The table below lists the elastic constant C13, Debye temperature and band gap of 13 crystals that contain iodine. All values were calculated with PBEsol in the unnamed plane-wave code.

| crystal | structure | C13 (GPa) | elastic Debye temperature (K) | band gap (eV) |
|---|---|---|---|---|
| MgZr2IN3 | P4/mmm | 30 | 417.80 | 0.00 |
| Th2SbIO2 | P4mm | 51 | 282.61 | 0.00 |
| Th2PIO2 | P4mm | 24 | 264.80 | 0.36 |
| ScI3O9 | P6_3 | 23 | 257.65 | 3.27 |
| Th2BiIO2 | P4mm | 49 | 252.75 | 0.00 |
| LaI | NiAs type | 39 | 235.16 | 0.00 |
| RbLuAsI | R3m | 16 | 172.96 | 1.93 |
| K3I2Cl | P-3m1 | 11 | 153.24 | 3.78 |
| AlI | NiAs type | 17 | 144.41 | 0.00 |
| K2Na3I5 | I4/mmm | 5 | 144.40 | 3.53 |
| Na3CrI6 | P-31c | 10 | 108.94 | 1.46 |
| Cs4ZrHfI12 | R-3m | 6 | 103.56 | 1.74 |
| Cs2PtI4 | P4/mmm | 6 | 93.24 | 1.45 |

It can be seen that elastic constant C13 and Debye temperature mostly rise together: the crystals with a higher elastic constant C13 usually have a higher Debye temperature. The trend does not hold everywhere. Compared with MgZr2IN3, Th2BiIO2 has a higher elastic constant C13 (49 GPa against 30 GPa), but its Debye temperature is lower (252.75 K against 417.80 K).

Another exception is seen when LaI is compared with Th2PIO2. Although the elastic constant C13 of LaI is higher (39 GPa versus 24 GPa), the Debye temperature of LaI is lower, with 235.16 K against 264.80 K. The table can be split into the 4 crystals that contain oxygen and the rest. The mean Debye temperature is 264.45 K for the first group and 174.86 K for the second.